The table lists the change in volume per atom and substitution energy of 9 boron-doped crystals that contain carbon, calculated with PBEsol in GPAW.

```
crystal   crystal structure                     defect  change in volume (%)  substitution energy (eV)
Hf2Si3C5               P3m1  B-doped, cell of 30 atoms                  1.40                      1.43
Si5Ge3C2                R3m  B-doped, cell of 30 atoms                  0.96                     −1.43
Ti2AlC             P6_3/mmc  B-doped, cell of 32 atoms                  0.89                      1.53
Ge3C                  P-4m2  B-doped, cell of 32 atoms                  0.64                     −1.43
MoSi4C5                P3m1  B-doped, cell of 40 atoms                 −1.71                      1.37
Si5GeC4                  Cm  B-doped, cell of 30 atoms                 −2.37                      0.07
TiSi4C5                  Cm  B-doped, cell of 30 atoms                 −2.40                      2.63
Si7C                  P-43m  B-doped, cell of 32 atoms                 −2.86                      0.75
Si4Ge3C               P-43m  B-doped, cell of 32 atoms                 −3.45                      0.00
```

Averaged over the 4 crystals that contain germanium, the substitution energy is −0.70 eV, against 1.54 eV for the others. The substitution energy gives no clear guide to the change in volume per atom here.